The table lists the formation energy and volume per atom of 8 crystals of three elements, calculated with PBE in VASP. The column for mean atomic mass is taken from the formula of each crystal rather than calculated.

| crystal | structure | formation energy (eV/atom) | volume per atom (Å³) | mean atomic mass (u) |
|---|---|---|---|---|
| ZrGa3Ir4 | Im-3m | −0.480 | 15.27 | 134 |
| MnNiBi2 | P-3m1 | 0.106 | 21.72 | 133 |
| Zn8Co2Pd3 | I-43m | −0.226 | 14.03 | 74 |
| Ni3PdGe4 | P2_1/m | −0.326 | 14.48 | 72 |
| Hf3Ti2N5 | R-3m | −1.723 | 10.90 | 70 |
| Cu3Se2S | P3m1 | −0.155 | 19.22 | 63 |
| TiNbAl2 | P3m1 | −0.067 | 17.15 | 49 |
| MgSn2O5 | Cmcm | −1.894 | 13.51 | 43 |

- MnNiBi2 has the largest volume per atom, at 21.72 Å³. Hf3Ti2N5 has the smallest, at 10.90 Å³.
- There is a general tendency for the volume per atom to be larger in crystals where the formation energy is higher.
- Compare Zn8Co2Pd3 and ZrGa3Ir4: the formation energy of Zn8Co2Pd3 is higher (−0.226 eV/atom against −0.480 eV/atom), while its volume per atom of 14.03 Å³ is smaller than the 15.27 Å³ of ZrGa3Ir4.